## Crystals of space group Pc: band gaps

I ran 6 crystals of space group Pc through GPAW 26.7.0 at the LDA level. The table gives their band gaps. The structures were relaxed first, with PBE. These calculations used them as they were. The mean atomic mass only depends on the formula. It isn't one of the calculated values.

| crystal | band gap (eV) | mean atomic mass (u) |
|---|---|---|
| Zn2SiGeN4 | 2.561 | 35.94 |
| ZrHfSe4 | 0.626 | 97.60 |
| CoAuSe2C2 | 0.000 | 72.98 |
| ZrHfO4 | 3.845 | 55.62 |
| Ta2AsP | 0.000 | 116.95 |
| HfTiO4 | 2.775 | 48.39 |

I split the table. The 3 crystals that contain hafnium average 2.415 eV in band gap. The remaining ones average 0.854 eV. There is a rough inverse trend. A higher mean atomic mass mostly comes with a smaller band gap. ZrHfO4 and Zn2SiGeN4 go against this. ZrHfO4 has the higher mean atomic mass of the two (55.62 u against 35.94 u), but its band gap is larger: 3.845 eV against 2.561 eV.